Calculated mean nearest-neighbour distance, density and minimum direct gap of crystals of space group C2/m

Calculations with vdW-DF-C09 in SIESTA were carried out for 11 crystals of space group C2/m. The table gives the resulting mean nearest-neighbour distance, density and minimum direct gap. The mean atomic mass listed in the table is not a calculated result. It follows directly from the chemical formula.

```
crystal	mean nearest-neighbour distance (Å)	density (g/cm³)	minimum direct gap (eV)	mean atomic mass (u)
GeSnBi4Se8	2.877	7.2	0.19	118.50
ZrHf2Se6	2.670	7.0	0.49	102.45
SbSeS	2.514	5.3	0.80	77.60
AgBiCl4	2.731	4.8	1.44	76.44
ZrHf2S6	2.538	5.5	0.86	71.17
Sr2ZrHfN4	2.342	7.3	0.66	62.62
Ba2LaNbO6	2.178	6.3	3.16	60.25
LuNbO4	1.965	6.2	3.48	55.31
YNbO4	1.975	4.5	3.75	40.97
NaAgO2	2.121	5.3	0.86	40.71
TiSi3O8	1.801	4.2	1.66	21.68
```

- The mean atomic mass and the minimum direct gap tend to move in opposite directions: where the mean atomic mass is higher, the minimum direct gap is mostly smaller.
- The tendency does not hold for Ba2LaNbO6 and NaAgO2. Although the mean atomic mass of Ba2LaNbO6 is higher (60.25 u, compared with 40.71 u), its minimum direct gap of 3.16 eV is larger than the 0.86 eV of NaAgO2.
- Another exception concerns AgBiCl4 and Sr2ZrHfN4. Of the two, AgBiCl4 has the higher mean atomic mass, 76.44 u as opposed to 62.62 u. Its minimum direct gap, however, is larger than that of Sr2ZrHfN4, at 1.44 eV against 0.66 eV.
- The mean minimum direct gap is 3.46 eV among the 3 crystals that contain niobium and 0.87 eV among those that do not.
- A similar mean atomic mass does not imply a similar minimum direct gap: YNbO4 (40.97 u) and NaAgO2 (40.71 u) have values of the minimum direct gap of 3.75 eV and 0.86 eV.